Calculated density and volume per atom for crystals of space group C2/m that contain molybdenum

This table gathers calculated density and volume per atom for 8 crystals of space group C2/m that contain molybdenum. The calculations were done in the unnamed plane-wave code with r2SCAN.

| crystal | density (g/cm³) | volume per atom (Å³) |
|---|---|---|
| Zr2V2WMo | 8.979 | 17.387 |
| Hf2V2WMo | 12.006 | 17.028 |
| NbW2Mo3 | 12.890 | 16.070 |
| Ag2Mo3 | 10.432 | 16.032 |
| W6Mo | 17.916 | 15.876 |
| WMo | 14.721 | 15.781 |
| Ti2V2WMo | 8.374 | 15.778 |
| W2MoSi6 | 8.705 | 13.398 |

Of the crystals in the table, Zr2V2WMo has the largest volume per atom, at 17.387 Å³, and W2MoSi6 has the smallest volume per atom, at 13.398 Å³. Knowing the density of a crystal here tells us little about its volume per atom. To obtain a density, we divide the mean atomic mass by the volume per atom. For a mass in u and a volume in Å³, the quotient times 1.6605 is the density in g/cm³. Among the crystals that contain vanadium, 3 in all, the mean volume per atom is 16.731 Å³, while the remaining crystals average 15.431 Å³.